**Calculated elastic constant C12, minimum optical phonon frequency and shear modulus of crystals of three elements**

We calculated the elastic constant C12, minimum optical phonon frequency and shear modulus of 14 crystals of three elements with PET-MAD-S 1.6, using UPET 0.3.1, and list them in the following table. The mean atomic mass is not a calculated result but follows from the chemical formula.

| crystal | C12 (GPa) | min. optical phonon at Γ (cm⁻¹) | shear modulus (GPa) | mean atomic mass (u) |
|---|---|---|---|---|
| Ta5NbN6 (P-62m) | 203 | 152.8 | 179 | 90 |
| TaW2N3 (R32) | 195 | 145.3 | 148 | 98 |
| Ta2NbN3 (P-6m2) | 145 | 119.6 | 221 | 83 |
| Sc4AlN5 (I4/m) | 109 | 76.6 | 166 | 28 |
| BaTiO3 (cubic perovskite) | 103 | −210.5 | 114 | 47 |
| ScZrN2 (R-3m) | 103 | 199.8 | 157 | 41 |
| CuIr2W (P4/mmm) | 84 | 100.8 | 117 | 158 |
| AlIn4As5 (R3m) | 41 | 32.5 | 27 | 86 |
| Ga6BSb7 (R3m) | 31 | 28.7 | 33 | 92 |
| Cd4HgSe5 (I-4m2) | 30 | 22.2 | 15 | 105 |
| TiSi4C5 (I-4m2) | 26 | 170.0 | 122 | 22 |
| MgZnSe2 (P-4m2) | 25 | 78.7 | 23 | 62 |
| Li4AgI5 (R-3m) | 14 | 29.5 | 15 | 77 |
| Ti3AlGe (Pm-3m) | 13 | −130.6 | 29 | 49 |

Ti3AlGe sits at the bottom of the elastic constant C12 range with 13 GPa, and Ta5NbN6 at the top with 203 GPa. A higher elastic constant C12 mostly goes with a higher shear modulus, though not in every case. The trend does not hold for Cd4HgSe5 and Ti3AlGe, among others: Cd4HgSe5 has the higher elastic constant C12 of the two (30 GPa against 13 GPa) but a lower shear modulus (15 GPa against 29 GPa). The phonon frequencies in the table include negative values. These stand for imaginary frequencies, which show that the structure is not stable in this form.